Computed band gaps of crystals that contain cadmium

We consider 15 crystals that contain cadmium. Their band gaps were computed in Quantum ESPRESSO at the PBEsol level and are listed below. A prior relaxation with PBE provided the crystal structures. The mean atomic mass is not a result of the calculations. It follows directly from the formula.

```
crystal           mean atomic mass (u)  band gap (eV)
Al2CdGeO6 (R3)                    33.5           2.46
Ga2CdO4 (spinel)                  45.1           1.49
In2CdO4 (spinel)                  58.0           0.79
MgCdSeS (P3m1)                    61.9           1.24
CdPbF4 (R-3m)                     65.9           3.13
Zn3Cd5SeS7 (R3m)                  66.3           0.92
ZnCd3S4 (Amm2)                    66.4           0.97
Cd4SeS3 (Amm2)                    78.1           0.63
ZnCdSe2 (P3m1)                    83.9           0.49
BaCd2P2 (P-3m1)                   84.8           0.60
Mg3CdTe4 (P-43m)                  87.0           1.66
TiCd2 (P6_3/mmc)                  90.9           0.00
ZnCd3Te3Se (R3m)                 108.0           0.25
ZnCdTe2 (P3m1)                   108.2           0.53
Cd6Te5Se (P31m)                  116.0           0.42
```

An inverse trend is visible. Crystals with a larger band gap mostly show a lower mean atomic mass. Mg3CdTe4 is an exception. Its band gap is larger than that of In2CdO4 (1.66 eV against 0.79 eV). Yet its mean atomic mass, 87.0 u, is higher than that of In2CdO4, 58.0 u. The band gap reaches its maximum for CdPbF4 and its minimum for TiCd2. The two values are 3.13 eV and 0.00 eV.